**Results for films that contain gallium: mean nearest-neighbour distance, electron affinity and band gap**

For 17 films that contain gallium, the mean nearest-neighbour distance, electron affinity and band gap were calculated with PBE in VASP. The values are collected in the following table.

```
crystal            crystal structure                     film  mean nearest-neighbour distance (Å)  electron affinity (eV)  band gap (eV)
Ga2In3As5(100)                 I-4m2                    6.4 Å                               2.5832                   4.484          0.367
Al2GaSbAs2(11-20)               P3m1                    6.3 Å                               2.5129                   4.859          0.227
AlGa2InAs4(11-20)                R3m                   10.3 Å                               2.4961                   4.132          0.857
Al4GaAs5(11-20)                  R3m                    6.1 Å                               2.4674                   4.952          0.335
Ga4As3P(010)                      Cm                    6.0 Å                               2.4262                   4.724          0.376
Ga2AsP(11-20)                    R3m                    6.0 Å                               2.3944                   4.774          0.418
Al3Ga2As2P3(100)                Imm2                    5.9 Å                               2.3833                   4.987          0.462
AlGa2P3(100)                  Cmc2_1                    5.8 Å                               2.3495                   4.481          1.211
Ga3As2N(100)                   I-4m2                    3.8 Å                               2.1692                   4.439          0.237
ScAlGaN3(010)                   Imm2                    4.4 Å                               2.0821                   2.578          1.833
Ga2AsN(11-20)                   P3m1                    5.4 Å                               2.0582                   4.555          0.498
GaInN2(010)                       Cm                    8.5 Å                               1.9829                   4.754          0.694
TaGaO4(010)                   Pmc2_1                    5.0 Å                               1.9603                   4.544          3.326
ScAl2Ga3N6(100)                    –  10 Å, Sc at the surface                               1.9114                   2.288          2.149
Al2Ga3N5(110)                      –   8 Å, Al at the surface                               1.8878                   3.889          1.423
AlGa2N3(010)                    Imm2                    4.8 Å                               1.8706                   4.116          1.237
AlGaWO6(100)                 P-42_1m                    4.6 Å                               1.8095                   5.171          2.480
```

Of all entries, TaGaO4(010) shows the largest band gap and Al2GaSbAs2(11-20) the smallest, with values of 3.326 eV and 0.227 eV. In general, a larger mean nearest-neighbour distance goes with a smaller band gap, although the trend is not strict.

The trend does not hold for AlGa2InAs4(11-20) and Ga3As2N(100). Although the mean nearest-neighbour distance of AlGa2InAs4(11-20) is larger, at 2.4961 Å compared with 2.1692 Å, its band gap is larger: 0.857 eV against 0.237 eV. The trend also fails for AlGa2P3(100) relative to Ga2AsN(11-20). Although the mean nearest-neighbour distance of AlGa2P3(100), at 2.3495 Å, is larger than the 2.0582 Å of Ga2AsN(11-20), the band gap of AlGa2P3(100) is larger, with 1.211 eV compared with 0.498 eV. With a mean nearest-neighbour distance of 2.0821 Å for ScAlGaN3(010) and 2.0582 Å for Ga2AsN(11-20), the two crystals are almost equal in this respect. Their band gap, however, is 1.833 eV and 0.498 eV. Averaged over the 9 crystals that contain arsenic, the band gap is 0.420 eV. For the remaining crystals the mean is 1.794 eV.